This table covers 12 crystals of three elements. Listed are elastic constant C44, density and minimum optical phonon frequency, calculated at the MACE-MPA-0 level with MACE. The mean atomic mass column is derived from the formula and was not calculated.

```
crystal   structure  C44 (GPa)  density (g/cm³)  mean atomic mass (u)  min. optical phonon at Γ (cm⁻¹)
Hf2WC3       I4/mmm        177           13.628                  96.1                              106
Ga4InN5         I-4        127            6.204                  46.4                              144
TiTaGe2        R-3m        106            8.974                  93.5                              133
V3Zn8Pd      P4/mmm         86            7.569                  65.2                               81
PdPtSi         P3m1         79           11.837                 109.9                               92
Ti4NiIr5     P4/mmm         67           13.717                 121.1                               45
NdAuPb       P6_3mc         41           11.457                 182.8                               53
LiGa2Au     Heusler         26            8.636                  85.8                               98
NiPdGe         P3m1         24            9.193                  79.2                               84
RbBiSe2        R-3m         19            5.676                 113.1                               45
Sc2PCl3      P4/mmm         17            2.701                  37.9                              -60
CoPt2Si6      P-3m1          3            7.478                  68.6                               20
```

Minimum optical phonon frequency is highest for Ga4InN5 (144 cm⁻¹) and lowest for Sc2PCl3 (-60 cm⁻¹). The table shows a tendency for minimum optical phonon frequency to be higher where elastic constant C44 is higher. Compare V3Zn8Pd and LiGa2Au: V3Zn8Pd has the higher elastic constant C44 (86 GPa, 26 GPa), yet its minimum optical phonon frequency of 81 cm⁻¹ is lower than that of LiGa2Au, 98 cm⁻¹. Another exception: Ti4NiIr5 has a higher elastic constant C44 than NiPdGe (67 GPa versus 24 GPa), while its minimum optical phonon frequency is lower (45 cm⁻¹ versus 84 cm⁻¹).

Where a phonon frequency in the table is negative, the mode is imaginary, and the structure is unstable in this form.